Using the unnamed code at the r2SCAN level, we obtain the distance to the site's neighbours, density of states near the Fermi level and change in volume per atom for 16 point defects in crystals that contain antimony. The table below summarizes them.

| crystal | crystal structure | defect | mean distance to neighbours (Å) | DOS within 0.4 eV of the Fermi level (states/eV per atom) | change in volume (%) |
|---|---|---|---|---|---|
| Ni9Sn2Sb | P4/mmm | Au-doped, cell of 48 atoms | 2.691 | 0.6 | 1.4 |
| Cu3SbSe4 | Pmn2_1 | Te-doped, cell of 32 atoms | 2.602 | 0.4 | 1.4 |
| Ga5Sb4As | R3m | 6.25% Te | 2.749 | 0.1 | 1.0 |
| Ga4SbAs2N | Pmm2 | Cd-doped, cell of 32 atoms | 2.435 | 0.1 | 0.9 |
| Ti2SbP | P6_3/mmc | 25% Cd | 3.003 | 0.6 | 0.5 |
| Ba2SrPt3Sb3 | R32 | Bi-doped, cell of 36 atoms | 2.741 | 0.5 | 0.5 |
| Ga3BSbP3 | Pmm2 | Si-doped, cell of 32 atoms | 2.261 | 0.1 | 0.0 |
| Ga6InSb5As2 | R3m | 5% Se | 2.612 | 0.1 | −0.1 |
| Ga2SbAs | R3m | Se-doped, cell of 32 atoms | 2.587 | 0.1 | −0.2 |
| Ca3Au3Sb2P | P-6 | 25% S | 3.001 | 0.2 | −0.2 |
| PtSb2 | Pa-3 | Ga-doped, cell of 48 atoms | 2.673 | 0.2 | −0.4 |
| Mg6CuSb | Amm2 | 4.17% Cd | 3.100 | 0.3 | −0.8 |
| In3Sb2P | P3m1 | 5.56% Ge | 2.609 | 0.1 | −0.9 |
| CuSn2Sb3 | Cc | Ge-doped, cell of 36 atoms | 2.713 | 0.1 | −1.1 |
| Sb | R-3m | Fe-doped, cell of 32 atoms | 2.720 | 0.3 | −3.3 |
| Cu3SbS4 | I-42m | 25% N | 1.966 | 0.5 | −11.1 |

Across the table, the density of states near the Fermi level and the change in volume per atom vary without a recognizable pattern. For the 4 crystals that contain copper, the change in volume per atom averages −2.9 %. The remaining crystals average −0.1 %.